We calculate the effective electron mass, effective hole mass and band gap of 7 crystals that contain scandium with PBEsol, using SIESTA, and collect the results in the table below.

```json
[
  {"crystal": "ScNiSb (half-Heusler)", "electron mass (mₑ)": 0.83, "hole mass (mₑ)": 0.367, "band gap (eV)": 0.35},
  {"crystal": "Sc3In2N5 (I4/mmm)", "electron mass (mₑ)": 0.28, "hole mass (mₑ)": 0.529, "band gap (eV)": 0.39},
  {"crystal": "YSc2InN4 (P2/m)", "electron mass (mₑ)": 0.26, "hole mass (mₑ)": 0.389, "band gap (eV)": 0.68},
  {"crystal": "YScAl3N5 (Imm2)", "electron mass (mₑ)": 0.35, "hole mass (mₑ)": 0.404, "band gap (eV)": 0.89},
  {"crystal": "Sc2AlGa2N5 (C2/m)", "electron mass (mₑ)": 0.47, "hole mass (mₑ)": 0.568, "band gap (eV)": 1.20},
  {"crystal": "ScAl2InN4 (R-3m)", "electron mass (mₑ)": 0.47, "hole mass (mₑ)": 0.677, "band gap (eV)": 1.41},
  {"crystal": "ScInN2 (Fd-3m)", "electron mass (mₑ)": 0.27, "hole mass (mₑ)": 0.625, "band gap (eV)": 1.62}
]
```

Crystals with a larger effective hole mass mostly have a larger band gap as well. Compare Sc3In2N5 with YSc2InN4: Sc3In2N5 has the larger effective hole mass, 0.529 mₑ against 0.389 mₑ, while its band gap of 0.39 eV is smaller than the 0.68 eV of YSc2InN4. ScInN2 shows the largest band gap in the table, at 1.62 eV, while ScNiSb has the smallest, at 0.35 eV.